This table covers 11 point defects in crystals that contain nitrogen. Their gap between filled and empty levels and maximum atomic spin moment were calculated in VASP 6.6.1 at the HSE06 level. The structures had been relaxed beforehand with PBEsol.

```
crystal     crystal structure                                                              defect  gap between filled and empty levels (eV)  max. spin moment of an atom (μB)
Si3N4                    P31c                           N vacancy (site 2 of 4), cell of 27 atoms                                      0.00                              0.11
Al2GaN3                  P3m1                                          Hg-doped, cell of 48 atoms                                      0.00                              0.23
GaIn5As2N4               P31m                                          Si-doped, cell of 36 atoms                                      0.32                              0.21
ScAlGa2N4               P-42m                                          Pb-doped, cell of 32 atoms                                      0.48                              0.15
AlN                  wurtzite                                                            5.56% Zn                                      0.55                              0.35
Al3InN4                    Cm                          Al vacancy (site 1 of 3), cell of 31 atoms                                      0.80                              0.53
Li3N                   P6/mmm  Mn-doped, +1% biaxial strain in the (0001) plane, cell of 32 atoms                                      0.98                              3.79
Hf3N4                   I-43d                                                            16.7% Mn                                      1.01                              3.07
AlGaIn4N6                P3m1                          In vacancy (site 3 of 4), cell of 35 atoms                                      1.01                              0.53
LiH2N                     I-4                         Li vacancy (13-fold site), cell of 31 atoms                                      1.25                              0.35
Si3Ge3N8                   R3                                           C-doped, cell of 28 atoms                                      2.39                              0.38
```

On the whole, entries whose maximum atomic spin moment is larger also show a larger gap between filled and empty levels. Despite a maximum atomic spin moment of 3.79 μB, larger than the 0.38 μB of C-doped Si3Ge3N8, Mn-doped Li3N has a gap between filled and empty levels of 0.98 eV, which is smaller than the 2.39 eV of C-doped Si3Ge3N8.